Calculated mean nearest-neighbour distance and density of crystals of space group P-4m2 that contain tin

For 13 crystals of space group P-4m2 that contain tin, the table gives the mean nearest-neighbour distance and density as obtained from PET-OMat-S calculations carried out with UPET. No calculation enters the mean atomic mass. It follows from the formula of each crystal.

```
crystal      mean nearest-neighbour distance (Å)  density (g/cm³)  mean atomic mass (u)
SiGeSn2O8                                   1.72             2.70                    39
Ta2GeSnO8                                   2.05             8.24                    57
ZnSnN2                                      2.08             6.33                    53
Mn3Fe3Sn2N2                                 2.12             8.18                    60
HfSnC2                                      2.19             8.11                    80
Sn2NCl                                      2.40             5.37                    72
V2Co2SiSn                                   2.41             6.88                    61
ZnSnP2                                      2.43             4.40                    62
PtSnS4                                      2.46             5.37                    74
ZnSnS2                                      2.50             3.89                    62
VGe2Sn                                      2.52             4.94                    79
ZnSnAs2                                     2.54             5.27                    83
ZnSnSb2                                     2.73             5.42                   107
```

The mean nearest-neighbour distance ranges from 1.72 Å for SiGeSn2O8 to 2.73 Å for ZnSnSb2. As a rule, though not always, a crystal with a higher mean atomic mass also has a larger mean nearest-neighbour distance. HfSnC2 and ZnSnS2 go against this trend. HfSnC2 has the higher mean atomic mass of the two (80 u against 62 u), yet its mean nearest-neighbour distance, 2.19 Å, is smaller than that of ZnSnS2, 2.50 Å.